**Crystals that contain selenium: density of states near the Fermi level and volume per atom**

The table lists the density of states near the Fermi level and volume per atom of 11 crystals that contain selenium, all calculated with PBEsol in CP2K 2026.2.

| crystal | DOS within 0.2 eV of the Fermi level (states/eV per atom) | volume per atom (Å³) |
|---|---|---|
| NiSe (P4_2/mmc) | 0.732 | 18.534 |
| ScSe (rock salt) | 0.584 | 19.818 |
| YCoTeSe (P3m1) | 0.782 | 20.532 |
| ZnHgSe2 (R-3m) | 0.435 | 20.836 |
| LiBiSe3 (R-3c) | 0.494 | 24.746 |
| Bi2SbSe3 (P-3m1) | 0.569 | 27.474 |
| Ta2Se5 (Cmmm) | 0.570 | 27.841 |
| HgPbTeSe (P4/mmm) | 0.289 | 29.293 |
| SbSe2F (P4_2/mmc) | 0.966 | 33.984 |
| TiWSe5 (I4mm) | 0.620 | 37.128 |
| ZrWSe5 (I4mm) | 0.562 | 40.507 |

In this set, the volume per atom does not follow the density of states near the Fermi level in any recognizable way. With almost equal density of states near the Fermi level (0.569 states/eV per atom for Bi2SbSe3, 0.562 states/eV per atom for ZrWSe5), the two crystals still reach quite different values of volume per atom, 27.474 Å³ and 40.507 Å³.